Density of states near the Fermi level and work function of films that contain zirconium

This table covers 15 films that contain zirconium. The columns give density of states near the Fermi level and work function, calculated with r2SCAN in the unnamed plane-wave code. The crystal structures were relaxed beforehand with PBEsol, a different method.

\begin{tabular}{lrrrr}
\hline
crystal & crystal structure & film & DOS within 0.2 eV of the Fermi level (states/eV per atom) & work function (eV) \\
\hline
ZrTi2N3(110) & I4/mmm & 6.5 Å & 0.375 & 2.4 \\
ZrTiNbN3(11-20) & P3m1 & 9.3 Å & 0.422 & 2.9 \\
Zr2HfN3(010) & C2/m & 14.4 Å & 0.345 & 3.1 \\
ZrHfN(100) & Pmn2\_1 & 6.5 Å & 0.799 & 3.1 \\
Zr4CN3(010) & C2/m & 4.8 Å & 0.613 & 3.5 \\
Zr3NbW2C6(11-20) & – & 9 Å, Nb at the surface & 0.479 & 3.5 \\
ZrTiSi2(100) & P2\_1/m & 10.3 Å & 0.525 & 3.6 \\
Zr2Ga(101) & I4/mcm & 8.4 Å & 0.972 & 3.6 \\
ZrRuAs(10-10) & P-62m & 22.7 Å & 0.593 & 3.7 \\
ZrTi4N5(100) & C2/m & 13.1 Å & 0.339 & 3.8 \\
ZrHf4C5(100) & C2/m & 18.9 Å & 0.296 & 3.8 \\
CaZrCo4Si4(010) & C2/m & 3.8 Å & 0.990 & 4.3 \\
ZrAl3(100) & I4/mmm & 8.0 Å & 0.496 & 4.3 \\
ZrTiSn2(100) & Pmn2\_1 & 4.2 Å & 0.677 & 4.4 \\
ZrTa4C5(100) & C2/m & 9.1 Å & 0.376 & 4.5 \\
\hline
\end{tabular}

The density of states near the Fermi level is highest for CaZrCo4Si4(010) (0.990 states/eV per atom) and lowest for ZrHf4C5(100) (0.296 states/eV per atom). Here the density of states near the Fermi level says little about the work function. No clear trend is seen. For ZrTi2N3(110) and ZrTa4C5(100), the density of states near the Fermi level is close: 0.375 states/eV per atom and 0.376 states/eV per atom. The work function, however, is 2.4 eV for ZrTi2N3(110) and 4.5 eV for ZrTa4C5(100).